## Computed volume per atom, band gap and formation energy for a set of crystals of two elements

For 10 crystals of two elements, the volume per atom, band gap and formation energy were calculated with revPBE+D3(BJ), using CP2K 2026.2. The table collects the results.

```
crystal  structure  volume per atom (Å³)  band gap (eV)  formation energy (eV/atom)
HgSe      wurtzite                 29.35          0.000                      -0.123
ZnAg        P4/mmm                 14.90          0.000                      -0.062
LaH2      fluorite                 14.49          0.000                      -0.628
In2Se3        R-3m                 24.51          0.000                      -0.524
In2Se3        Imm2                 28.32          0.183                      -0.486
GaSe      P6_3/mmc                 24.05          0.883                      -0.582
Ge3N4       P6_3/m                 12.48          2.153                      -0.072
MgF2      fluorite                 10.50          6.318                      -3.322
MgF2          Pa-3                 10.61          6.779                      -3.391
MgF2        rutile                 11.54          6.841                      -3.418
```

- In general, the volume per atom is smaller where the band gap is larger, though not in every case.
- The tendency does not hold for In2Se3 (Imm2) and ZnAg. The band gap of In2Se3 (Imm2) is larger (0.183 eV against 0.000 eV), but its volume per atom is larger (28.32 Å³ against 14.90 Å³).
- For the volume per atom, the mean is 26.56 Å³ over the 4 crystals that contain selenium and 12.42 Å³ over all others.
- Of all entries, HgSe shows the largest volume per atom and MgF2 (fluorite) the smallest volume per atom.